**Films that contain magnesium: mean nearest-neighbour distance and surface energy**

Tabulated are calculated mean nearest-neighbour distance and surface energy (PET-OMAD-S, UPET) for 10 films that contain magnesium.

```
crystal,crystal structure,film,mean nearest-neighbour distance (Å),surface energy (J/m²)
MgGeN2(010),Pna2_1,9.9 Å,1.879,1.77
Mg2Sc(10-10),P6_3/mmc,11.1 Å,3.137,0.85
Mg5Cd(010),C2/m,9.5 Å,3.033,0.76
Mg2Ge(111),antifluorite,11.0 Å,2.717,0.64
MgS(11-20),wurtzite,18.1 Å,2.418,0.58
MgTe(110),rock salt,16.7 Å,2.853,0.55
Mg2Zn3S5(11-20),R3m,5.8 Å,2.302,0.54
MgZn2CdS4(11-20),R3m,9.8 Å,2.328,0.44
Mg2CdHgTe4(11-20),P3m1,4.6 Å,2.737,0.24
MgInBr3(001),Pnma,15.1 Å,2.729,0.07
```

Sorting by surface energy reveals no consistent pattern in the mean nearest-neighbour distance. The mean nearest-neighbour distance is largest for Mg2Sc(10-10), at 3.137 Å, and smallest for MgGeN2(010), at 1.879 Å.